This table holds the density of states near the Fermi level and mean nearest-neighbour distance of 8 films that contain scandium. All values were computed in GPAW at the PBEsol level.

| crystal | crystal structure | film | DOS within 0.2 eV of the Fermi level (states/eV per atom) | mean nearest-neighbour distance (Å) |
|---|---|---|---|---|
| ScN(001) | rock salt | 11.2 Å | 0.016 | 2.1856 |
| ScP(110) | rock salt | 9.3 Å | 0.334 | 2.5837 |
| Sc5In5P4N6(11-20) | – | 8 Å, P at the surface | 0.350 | 2.2551 |
| ScS(001) | rock salt | 7.7 Å | 0.458 | 2.4907 |
| Sc2ZnPt(110) | Heusler | 9.3 Å | 0.772 | 2.7083 |
| NaLi6Sc(10-10) | R-3m | 7.2 Å | 0.867 | 2.9415 |
| MgSc2Al(110) | Heusler | 7.3 Å | 0.939 | 2.9261 |
| Sc2In(10-10) | P6_3/mmc | 8.6 Å | 0.977 | 2.9210 |

Of the crystals in the table, Sc2In(10-10) has the highest density of states near the Fermi level, 0.977 states/eV per atom, and ScN(001) the lowest, 0.016 states/eV per atom. As a tendency, the crystals with the larger mean nearest-neighbour distances are also those with the higher densities of states near the Fermi level, with some exceptions. Compare NaLi6Sc(10-10) and Sc2In(10-10): the mean nearest-neighbour distance is 2.9415 Å for NaLi6Sc(10-10) and 2.9210 Å for Sc2In(10-10), while the density of states near the Fermi level is 0.867 states/eV per atom and 0.977 states/eV per atom. So here the larger mean nearest-neighbour distance goes with the lower density of states near the Fermi level.